We ran TM calculations in VASP 6.6.1 for 9 crystals that contain titanium and report their formation energy, volume per atom and Fermi velocity in the following table. The mean atomic mass is listed for reference and follows from the formula, not from any calculation.

```
crystal,structure,formation energy (eV/atom),volume per atom (Å³),mean atomic mass (u),mean Fermi velocity (×10⁵ m/s)
TiNbN2,Pmm2,-1.376,10.3,42.2,2.79
TiVB2,Amm2,-0.919,9.7,30.1,3.73
TiAl2Pt,P4/mmm,-0.689,15.0,74.2,3.79
TiSi,NiAs type,-0.643,14.6,38.0,5.09
TiAl2Ni,P4/mmm,-0.553,13.7,40.1,3.86
TiAl2Co,P4/mmm,-0.496,13.5,40.2,3.14
TiGe,NiAs type,-0.493,17.5,60.2,3.35
TiAu,P4/nmm,-0.421,16.6,122.4,4.02
TiSn,NiAs type,-0.190,21.5,83.3,2.81
```

The formation energy ranges from -1.376 eV/atom for TiNbN2 to -0.190 eV/atom for TiSn. In most cases, the crystal with the larger volume per atom also has the higher formation energy. An example that does not fit is TiAl2Pt, whose volume per atom (15.0 Å³) is larger than that of TiAl2Co (13.5 Å³), although its formation energy (-0.689 eV/atom) is lower than that of TiAl2Co (-0.496 eV/atom). For TiSi -0.643 eV/atom, TiGe -0.493 eV/atom, TiSn -0.190 eV/atom, where one element moves down a group, the formation energy rises at every step.